### Calculated defect formation energy and density of states near the Fermi level of copper vacancies

The following values of defect formation energy and density of states near the Fermi level were computed for 8 copper vacancies. All calculations were performed with PBEsol in Quantum ESPRESSO.

```
crystal	crystal structure	defect	defect formation energy (eV)	DOS within 0.4 eV of the Fermi level (states/eV per atom)
Ti2CuW2	Cm	Cu vacancy, cell of 24 atoms	1.81	1.0
CdCu3S4	P3m1	Cu vacancy (site 2 of 3), cell of 31 atoms	2.00	0.7
Cu3Pt	Cu3Au type	Cu vacancy, cell of 31 atoms	1.51	0.5
LiYCu4	F-43m	Cu vacancy, cell of 23 atoms	1.23	0.5
AlNiCu	I4mm	Cu vacancy, cell of 26 atoms	0.82	0.5
Al8Cu3Pt	C222	Cu vacancy (site 2 of 3), cell of 35 atoms	1.11	0.4
AlCu6Ag7	Pm	Cu vacancy (site 6 of 6), cell of 27 atoms	0.77	0.3
Cu	fcc	Cu vacancy, cell of 26 atoms	1.16	0.3
```

Of the crystals listed, the Cu vacancy in CdCu3S4 has the highest defect formation energy (2.00 eV), while the Cu vacancy in AlCu6Ag7 has the lowest defect formation energy (0.77 eV). If the crystals are compared pairwise, the one with the higher defect formation energy mostly also has the higher density of states near the Fermi level. If the Cu vacancy in Cu is compared with the Cu vacancy in AlNiCu, the tendency is seen to be reversed. The defect formation energy of the Cu vacancy in Cu (1.16 eV) is higher than that of the Cu vacancy in AlNiCu (0.82 eV), whereas its density of states near the Fermi level (0.3 states/eV per atom) is lower than that of the Cu vacancy in AlNiCu (0.5 states/eV per atom). The table may be divided into the 3 crystals that contain aluminium and the others. The mean defect formation energy is 0.90 eV in the first group and 1.54 eV in the second.

Each defect is neutral, and its energy is calculated for atoms exchanged with the pure elements.